Results for crystals of two elements: density of states near the Fermi level, mean nearest-neighbour distance and Fermi velocity

The table below lists the density of states near the Fermi level, mean nearest-neighbour distance and Fermi velocity of 10 crystals of two elements, as calculated with r2SCAN in VASP. The mean atomic mass is not a calculated result. It follows directly from the chemical formula.

| crystal | structure | DOS within 0.2 eV of the Fermi level (states/eV per atom) | mean nearest-neighbour distance (Å) | mean Fermi velocity (×10⁵ m/s) | mean atomic mass (u) |
|---|---|---|---|---|---|
| AgW3 | Immm | 0.6 | 2.6880 | 4.3 | 165 |
| ZrSi2 | fluorite | 0.9 | 2.7232 | 4.9 | 49 |
| RhW | P4/mmm | 0.4 | 2.7292 | 7.9 | 143 |
| TaW2 | I4/mmm | 0.4 | 2.7580 | 7.8 | 183 |
| ErP | rock salt | 2.5 | 2.8022 | 0.4 | 99 |
| TiAu2 | I4/mmm | 0.5 | 2.8101 | 3.3 | 147 |
| AgAu2 | CdI2 type | 0.3 | 2.8927 | 13.7 | 167 |
| HfTa3 | P-6m2 | 1.3 | 2.9518 | 3.6 | 180 |
| CdSb | rock salt | 0.5 | 2.9901 | 10.5 | 117 |
| YZr | WC type | 1.3 | 3.3412 | 2.8 | 90 |

For most pairs of crystals in the table, the one whose density of states near the Fermi level is higher has the lower Fermi velocity. Not every pair fits the tendency. The density of states near the Fermi level of ZrSi2 (0.9 states/eV per atom) is higher than that of TiAu2 (0.5 states/eV per atom), but the Fermi velocity of ZrSi2, 4.9 ×10⁵ m/s, is higher than the 3.3 ×10⁵ m/s found for TiAu2. The highest Fermi velocity in this set belongs to AgAu2 (13.7 ×10⁵ m/s), and the lowest Fermi velocity belongs to ErP (0.4 ×10⁵ m/s).